This table collects calculated density, volume per atom and formation energy for 6 crystals of space group P-1 that contain oxygen. The calculations used HSE06+D3(BJ) and were carried out in the unnamed plane-wave code.

\begin{tabular}{lrrr}
\hline
crystal & density (g/cm³) & volume per atom (Å³) & formation energy (eV/atom) \\
\hline
PH13C16O2 & 1.46 & 9.5 & -0.1283 \\
H3C4S2NO & 1.78 & 12.3 & -0.1790 \\
PH2C8OF3 & 1.84 & 12.1 & -0.3712 \\
H3Se2C4NO & 2.77 & 13.0 & -0.0577 \\
H2C6S2I2O & 3.13 & 16.6 & 0.0494 \\
Te2H3C4NO & 3.66 & 13.9 & 0.0581 \\
\hline
\end{tabular}

The volume per atom mostly increases along with the density, with some exceptions. The tendency does not hold for PH2C8OF3 and H3C4S2NO. Although PH2C8OF3 has a higher density (1.84 g/cm³ against 1.78 g/cm³), its volume per atom is smaller (12.1 Å³ against 12.3 Å³). For any crystal, density equals mean atomic mass over volume per atom. In units of u and Å³ this ratio is multiplied by 1.6605 to give g/cm³.